## Density of states near the Fermi level, band gap and mean nearest-neighbour distance computed for crystals that contain aluminium

The table lists the density of states near the Fermi level, band gap and mean nearest-neighbour distance of 11 crystals that contain aluminium, as calculated with rMS-RPBEl in VASP. Unlike the other values, the mean atomic mass is obtained from the formula alone.

| crystal | mean atomic mass (u) | DOS within 0.2 eV of the Fermi level (states/eV per atom) | band gap (eV) | mean nearest-neighbour distance (Å) |
|---|---|---|---|---|
| Zr3Al3Cu2Pt (P-62m) | 75.20 | 0.497 | 0.00 | 2.6205 |
| Zr3Al3NiCu2 (P-62m) | 60.04 | 0.520 | 0.00 | 2.5779 |
| Zr3Al3Cu2Pd (P-62m) | 65.35 | 0.491 | 0.00 | 2.6220 |
| TiAlCu2 (P4/mmm) | 50.49 | 0.479 | 0.00 | 2.5809 |
| Al4Ni3Ag (P4/mmm) | 48.98 | 0.335 | 0.00 | 2.5124 |
| Al4Ni3Ru (P4/mmm) | 48.13 | 0.364 | 0.00 | 2.5105 |
| TiAlAg2 (P4/mmm) | 72.65 | 0.543 | 0.00 | 2.7636 |
| Al3Pt2 (P-3m1) | 94.22 | 0.174 | 0.00 | 2.5288 |
| Al2Cu (I4/mcm) | 39.17 | 0.344 | 0.00 | 2.5272 |
| TiAlPt2 (P4/mmm) | 116.25 | 0.630 | 0.00 | 2.6760 |
| Zr3Al3Cu2Rh (P-62m) | 64.96 | 0.771 | 0.00 | 2.6126 |

Crystals with a higher density of states near the Fermi level tend to have a larger mean nearest-neighbour distance as well. Al4Ni3Ru does not follow this tendency. Compared with Al3Pt2, it has the higher density of states near the Fermi level (0.364 states/eV per atom against 0.174 states/eV per atom), but the smaller mean nearest-neighbour distance (2.5105 Å against 2.5288 Å). The mean nearest-neighbour distance ranges from 2.5105 Å for Al4Ni3Ru to 2.7636 Å for TiAlAg2.